### Density and mean nearest-neighbour distance of crystals of space group Imm2 that contain iridium

Below are the density and mean nearest-neighbour distance of 11 crystals of space group Imm2 that contain iridium. They come from MACE-MPA-0 calculations in MACE. Mean atomic masses are taken from the formula alone.

```
crystal,mean atomic mass (u),density (g/cm³),mean nearest-neighbour distance (Å)
Ti3Al3Co2IrRu3,69.8,8.5,2.58
NbRhIr2O8,59.0,8.6,2.00
Ti3Al3CoIr2Ru3,80.9,9.6,2.60
NiIrRuSi6,57.8,6.5,2.40
NbIr2RuO8,58.9,8.6,2.00
CoIrRu,117.4,14.8,2.63
Co3Ir,92.3,12.8,2.54
TiNbIr2O8,54.4,8.0,1.99
CoIr3,158.9,19.3,2.66
CoNiIrSi6,53.2,6.3,2.34
Fe2Ni4Ir3,102.6,13.6,2.55
```

CoIr3 has the largest mean nearest-neighbour distance, 2.66 Å. TiNbIr2O8 has the smallest mean nearest-neighbour distance, 1.99 Å. Mean nearest-neighbour distance and mean atomic mass mostly rise together. A larger mean nearest-neighbour distance usually comes with a higher mean atomic mass. An exception is Ti3Al3Co2IrRu3. Its mean nearest-neighbour distance of 2.58 Å is larger than the 2.54 Å of Co3Ir. Its mean atomic mass of 69.8 u is lower than the 92.3 u of Co3Ir. Whether every crystal here can be made is not settled by these calculations. Some are hypothetical.